Table: density and volume per atom for crystals that contain osmium

For 10 crystals that contain osmium I calculated the density and volume per atom with PET-OMAD-S, using UPET 0.3.1, and the following table sets out the results.

```
crystal	structure	density (g/cm³)	volume per atom (Å³)
Ca2LiOsO6	Fm-3m	5.64	10.99
Mg2OsH6	Fm-3m	5.62	8.04
LuYOs4Si4	Cmmm	11.63	16.24
Sr2OsH6	Fm-3m	5.74	11.94
Zr2CuOs	P4/mmm	10.62	17.06
Al4NiOs3	Im-3m	11.71	13.07
HfOs	CsCl type	18.27	16.76
Ba2OsH6	Fm-3m	6.16	14.10
OsSi	CsCl type	14.35	12.63
Ca2OsH6	Fm-3m	5.03	10.14
```

At one end of the range in density stands HfOs with 18.27 g/cm³, at the other Ca2OsH6 with 5.03 g/cm³. Broadly, I see volume per atom and density rising and falling together here, in the sense that a larger volume per atom tends to come with a higher density. I would point to Zr2CuOs and OsSi as a case that goes against this. Although Zr2CuOs has the larger volume per atom (17.06 Å³, compared with 12.63 Å³), its density (10.62 g/cm³) is lower than that of OsSi (14.35 g/cm³). The density follows from two numbers, the mean atomic mass in u and the volume per atom in Å³. Their ratio times 1.6605 is the density in g/cm³. I would single out Zr2CuOs and HfOs: close in volume per atom (17.06 Å³, 16.76 Å³), clearly apart in density (10.62 g/cm³, 18.27 g/cm³). Splitting the table into the 4 crystals that contain hydrogen and the rest, I find mean values of density of 5.64 g/cm³ and 12.04 g/cm³. I find no consistent direction in the density along Mg2OsH6 5.62 g/cm³, Ca2OsH6 5.03 g/cm³, Sr2OsH6 5.74 g/cm³, Ba2OsH6 6.16 g/cm³, although one element simply moves down its group.